### Fermi velocity, volume per atom and density of states near the Fermi level across crystals of space group F-43m

Here we give the Fermi velocity, volume per atom and density of states near the Fermi level for 9 crystals of space group F-43m. These are calculated values, obtained with LAK in VASP.

| crystal | mean Fermi velocity (×10⁵ m/s) | volume per atom (Å³) | DOS within 0.2 eV of the Fermi level (states/eV per atom) |
|---|---|---|---|
| AlCu2Ru | 4.978 | 13.08 | 0.4 |
| Li2AlRh | 8.181 | 13.48 | 0.3 |
| AlNi2Ag | 5.547 | 13.49 | 0.6 |
| Li2AlPd | 9.036 | 14.36 | 0.4 |
| Li2AuGe | 10.079 | 15.19 | 0.3 |
| Li2GaAu | 10.800 | 15.30 | 0.3 |
| Fe2PtSn | 5.922 | 15.65 | 0.4 |
| Li2AlAg | 10.488 | 15.98 | 0.3 |
| TiNbMo2 | 4.786 | 17.06 | 1.2 |

Of all the crystals in the table, TiNbMo2 has the largest volume per atom (17.06 Å³) and AlCu2Ru has the smallest volume per atom (13.08 Å³). The volume per atom and the Fermi velocity appear to vary independently here.

With almost equal volume per atom, 13.48 Å³ for Li2AlRh and 13.49 Å³ for AlNi2Ag, the two crystals still differ clearly in Fermi velocity: 8.181 ×10⁵ m/s and 5.547 ×10⁵ m/s. The 5 crystals that contain aluminium have a mean volume per atom of 14.08 Å³, compared with 15.80 Å³ for the rest.